The 9 crystals of space group Cm that contain oxygen in the following table are characterised by their Debye temperature, volume per atom and shear modulus, each value being the result of a calculation with MACE-MPA-0 in MACE.

<table>
<tr><th>crystal</th><th>elastic Debye temperature (K)</th><th>volume per atom (Å³)</th><th>shear modulus (GPa)</th></tr>
<tr><td>CuSn5O6</td><td>168</td><td>19.84</td><td>9.74</td></tr>
<tr><td>Ca2ZnCdO4</td><td>328</td><td>15.77</td><td>25.49</td></tr>
<tr><td>In2GeSnO7</td><td>372</td><td>14.33</td><td>41.17</td></tr>
<tr><td>Mg3ZnCd2O6</td><td>364</td><td>13.65</td><td>31.31</td></tr>
<tr><td>LuYO3</td><td>377</td><td>13.63</td><td>55.76</td></tr>
<tr><td>MgGa2In2CdO8</td><td>402</td><td>12.72</td><td>46.36</td></tr>
<tr><td>LuY3Si6N8O6</td><td>638</td><td>11.88</td><td>92.04</td></tr>
<tr><td>CaMgMn3O8</td><td>525</td><td>11.37</td><td>50.43</td></tr>
<tr><td>Li3Al2GaO6</td><td>565</td><td>10.71</td><td>43.78</td></tr>
</table>

The volumes per atom range from 10.71 Å³ for Li3Al2GaO6 up to 19.84 Å³ for CuSn5O6. A tendency can be seen between the two properties, in that a higher Debye temperature usually comes with a smaller volume per atom. The tendency does not hold everywhere. Compared with Mg3ZnCd2O6, In2GeSnO7 has the higher Debye temperature (372 K against 364 K) but a volume per atom that is larger, 14.33 Å³ against 13.65 Å³.